## Data set: birefringence and minimum direct gap of crystals that contain oxygen

This data set lists the birefringence and minimum direct gap of 10 crystals that contain oxygen, all calculated with EV93 in VASP 6.6.1. The geometries come from an earlier relaxation with r2SCAN and were kept as they were for the present calculations.

| crystal | birefringence, extraordinary less ordinary index | minimum direct gap (eV) |
|---|---|---|
| LiLaO2 (P6_3/mmc) | −0.26 | 3.979 |
| Ti2SiGeO8 (I-4m2) | −0.02 | 2.807 |
| Sc2CuAgO4 (P-6m2) | −0.12 | 2.419 |
| La2CdSiO6 (R-3) | −0.07 | 4.300 |
| La2MgSiO6 (R-3) | −0.02 | 4.300 |
| CaLa2SiO6 (R-3) | −0.05 | 4.085 |
| Sr3Ta2O8 (R-3m) | 0.04 | 4.994 |
| Ba3Ta2O8 (R-3m) | 0.04 | 5.359 |
| LiTaO3 (R3c) | 0.01 | 4.140 |
| Al2CuAgO4 (P-6m2) | −0.19 | 2.021 |

Averaged over the 3 crystals that contain tantalum, the birefringence is 0.03. For the remaining crystals the mean is -0.10. Looking at the minimum direct gap and the birefringence side by side, the two tend to increase together: a larger minimum direct gap mostly comes with a higher birefringence. An example that runs the other way is La2CdSiO6, whose minimum direct gap of 4.300 eV is larger than the 2.807 eV of Ti2SiGeO8, while its birefringence, -0.07, is lower than the -0.02 found for Ti2SiGeO8.